Calculated defect formation energy and maximum shift of a host atom of point defects in crystals that contain lead

We calculated the defect formation energy and maximum shift of a host atom of 11 point defects in crystals that contain lead with SevenNet-l3i5, using SevenNet, and collected the results in the table.

| crystal | crystal structure | defect | defect formation energy (eV) | max. shift of a host atom (Å) |
|---|---|---|---|---|
| ZrTi2Pb3O9 | Pmm2 | O vacancy (site 4 of 6), cell of 29 atoms | 5.10 | 0.090 |
| BaPbO3 | Imma | O vacancy (5-fold site), cell of 29 atoms | 1.25 | 0.173 |
| PbS | rock salt | S-on-Pb antisite, cell of 32 atoms | 1.30 | 0.185 |
| HgPt10Si2Pb | Pmmm | Pb-on-Pt antisite (site 3 of 4), cell of 28 atoms | 0.81 | 0.201 |
| NbAlPb2O6 | P4/mmm | O vacancy (next to 1 Al and 1 Nb), cell of 29 atoms | 4.41 | 0.213 |
| TiSnPb2O6 | R3m | Pb vacancy (site 2 of 2), cell of 29 atoms | 3.52 | 0.240 |
| Ru4Pb4O13 | F-43m | Pb vacancy, cell of 41 atoms | 2.11 | 0.264 |
| Pb5SeS4 | R-3m | Li interstitial, cell of 31 atoms | -0.81 | 0.294 |
| Sr2PbO4 | Pbam | Sr vacancy, cell of 27 atoms | 7.31 | 0.420 |
| SrGe2PbO6 | P4/mmm | O vacancy (site 1 of 2), cell of 29 atoms | 3.16 | 0.434 |
| PbClF | P4/nmm | H interstitial, cell of 25 atoms | 1.27 | 0.498 |

Knowing the maximum shift of a host atom of a crystal here tells you little about its defect formation energy. The 7 crystals that contain oxygen have a mean defect formation energy of 3.84 eV, the others one of 0.64 eV. The Sr vacancy in Sr2PbO4 has the highest defect formation energy, 7.31 eV, and the Li interstitial in Pb5SeS4 the lowest, -0.81 eV.